Below are 9 films that contain lithium. For each, the surface energy, work function and mean nearest-neighbour distance were calculated. The calculations used PBEsol in GPAW.

| crystal | crystal structure | film | surface energy (J/m²) | work function (eV) | mean nearest-neighbour distance (Å) |
|---|---|---|---|---|---|
| Li9Al4(001) | P-1 | 15.4 Å | 0.76 | 2.904 | 2.6935 |
| Li3Ag(110) | Fm-3m | 4.5 Å | 0.61 | 3.150 | 2.7296 |
| LiNbS2(10-10) | P6_3/mmc | 14.4 Å | 1.61 | 4.658 | 2.4587 |
| Li5Al4(10-10) | P-3m1 | 15.4 Å | 1.00 | 3.419 | 2.6967 |
| Li2ZnGe(110) | F-43m | 4.3 Å | 0.68 | 3.188 | 2.5420 |
| Li3Au(110) | Fm-3m | 13.2 Å | 0.69 | 3.167 | 2.6736 |
| NaLi6Sc(10-10) | R-3m | 5.8 Å | 0.42 | 2.814 | 2.9285 |
| LiIr3(100) | Imm2 | 6.7 Å | 2.90 | 4.484 | 2.5407 |
| Li3As(111) | Cu3Au type | 9.1 Å | 0.53 | 3.776 | 2.6912 |

The mean nearest-neighbour distance tends to fall as the work function rises. It is mostly smaller where the work function is larger. Li5Al4(10-10) and Li3Au(110) break the tendency. With 3.419 eV, the work function of Li5Al4(10-10) is larger than the 3.167 eV of Li3Au(110). Its mean nearest-neighbour distance, 2.6967 Å, is larger than the 2.6736 Å of Li3Au(110). Another counterexample is Li3As(111) compared with Li2ZnGe(110). Li3As(111) has the larger work function (3.776 eV vs. 3.188 eV). Its mean nearest-neighbour distance is larger (2.6912 Å vs. 2.5420 Å).